Single layers that contain selenium, calculated ionisation energy, band gap and electron affinity

The table lists the ionisation energy, band gap and electron affinity of 11 single layers that contain selenium, as calculated with HSE06 in VASP 6.6.1. The crystal structures had been relaxed with PBEsol before these calculations.

| crystal | ionisation energy (eV) | band gap (eV) | electron affinity (eV) |
|---|---|---|---|
| SrSbSe3 | 6.49 | 2.189 | 4.30 |
| Sc2CdSe4 | 5.82 | 2.076 | 3.75 |
| Sc2ZnSe4 | 5.75 | 1.776 | 3.97 |
| Zr2SeS3 | 6.54 | 1.477 | 5.07 |
| Zr8TeSe3S12 | 6.20 | 1.167 | 5.03 |
| Hf4Se3S5 | 6.41 | 1.540 | 4.87 |
| Sc2SeS2 | 6.97 | 2.222 | 4.75 |
| Bi3SbTeSe5 | 6.04 | 1.214 | 4.82 |
| Sn3Se2S4 | 6.71 | 1.784 | 4.92 |
| Zr4Se3S5 | 6.44 | 1.409 | 5.03 |
| WMo2Se2S4 | 6.01 | 2.292 | 3.72 |

- A tendency can be seen for the band gap to be smaller in crystals whose electron affinity is larger.
- Zr2SeS3 and Bi3SbTeSe5 go against this. Although the electron affinity of Zr2SeS3 (5.07 eV) is larger than that of Bi3SbTeSe5 (4.82 eV), a larger band gap is obtained for Zr2SeS3: 1.477 eV against 1.214 eV.
- For Zr2SeS3, an electron affinity of 5.07 eV is calculated, which is the largest in the table. The smallest electron affinity is that of WMo2Se2S4, 3.72 eV.
- The mean electron affinity is 5.04 eV for the 3 crystals that contain zirconium and 4.39 eV for all others.